r2SCAN calculations in VASP 6.6.1 give the density, volume per atom and formation energy shown below for 14 crystals of space group P-3m1. The mean atomic mass is taken from the formula rather than computed.

| crystal | density (g/cm³) | mean atomic mass (u) | volume per atom (Å³) | formation energy (eV/atom) |
|---|---|---|---|---|
| Ag3Bi2SbTe6 | 7.7 | 135.74 | 29.16 | -0.154 |
| CsAu3S2 | 7.3 | 131.32 | 30.02 | -0.583 |
| MgBe2P2 | 2.4 | 20.86 | 14.25 | -0.574 |
| Ba3Sc2HfO9 | 6.2 | 54.96 | 14.62 | -3.308 |
| Ta4V6SiGe | 10.6 | 94.18 | 14.78 | -0.326 |
| HgPt2Se3 | 10.6 | 137.94 | 21.61 | -0.427 |
| PtSb2 | 10.1 | 146.20 | 23.94 | -0.362 |
| Ba3SrTa2O9 | 7.1 | 67.03 | 15.60 | -3.306 |
| CaMg2S3 | 2.6 | 30.81 | 19.31 | -1.912 |
| Al7InP8 | 3.4 | 34.47 | 16.62 | -0.349 |
| HgPt2Te3 | 10.6 | 162.26 | 25.42 | -0.408 |
| Hf3SnC2 | 10.3 | 113.03 | 18.27 | 0.085 |
| Hf2MoN3 | 12.4 | 82.49 | 11.08 | -1.412 |
| HfMo3N4 | 10.4 | 65.30 | 10.42 | -0.754 |

Values of volume per atom run from 10.42 Å³ (HfMo3N4) up to 30.02 Å³ (CsAu3S2). Crystals whose volume per atom is larger tend to have a higher mean atomic mass as well.

One case against the tendency is CaMg2S3 versus Hf2MoN3: volume per atom 19.31 Å³ against 11.08 Å³, but mean atomic mass 30.81 u against 82.49 u, so the mean atomic mass of CaMg2S3 is lower. Likewise, CsAu3S2 has a larger volume per atom than PtSb2 (30.02 Å³ versus 23.94 Å³) but a lower mean atomic mass (131.32 u versus 146.20 u). For the 4 entries that contain hafnium, the mean volume per atom comes to 13.60 Å³, compared with 21.07 Å³ for the rest. These calculations say nothing about whether all of the crystals can be made. Some are known only on paper.